**Calculated elastic constant C12, Young's modulus and volume per atom of crystals that contain palladium**

Using VASP at the PBEsol level, we obtain the elastic constant C12, Young's modulus and volume per atom for 11 crystals that contain palladium. The table below summarizes them. Unlike the other columns, the mean atomic mass requires no calculation, since the formula determines it.

```
crystal             mean atomic mass (u)  C12 (GPa)  Young's modulus (GPa)  volume per atom (Å³)
K2PdBr4 (P4/mmm)                      72          5                   17.7                 33.13
K2PdF4 (P4/mmm)                       37         12                   33.1                 18.08
Na2PdC2 (P-3m1)                       35         21                   56.5                 17.94
PdTe2 (Pa-3)                         121         73                   77.0                 23.69
PdPtSn2 (P-3m1)                      135        126                  108.0                 19.90
LaPd3 (Cu3Au type)                   115        100                  141.4                 17.87
Hf3Pd5 (P4/mmm)                      133        179                  154.4                 16.75
NiPd (P4/nmm)                         83        133                  208.5                 12.56
Sr2ZrPdO6 (Fm-3m)                     47         79                  233.8                 12.84
FePdPt2 (P4/mmm)                     138        211                  234.9                 14.21
V6PdPt (Pm-3)                         76        138                  254.6                 13.41
```

The elastic constant C12 and the Young's modulus largely move together: where the elastic constant C12 is higher, the Young's modulus is usually higher too. PdPtSn2 and Sr2ZrPdO6 depart from the trend. With an elastic constant C12 of 126 GPa, PdPtSn2 exceeds Sr2ZrPdO6 (79 GPa), yet the Young's modulus of PdPtSn2, 108.0 GPa, is lower than that of Sr2ZrPdO6, 233.8 GPa. Averaged over the 3 crystals that contain platinum, the elastic constant C12 is 158 GPa. For the rest of the table it is 75 GPa.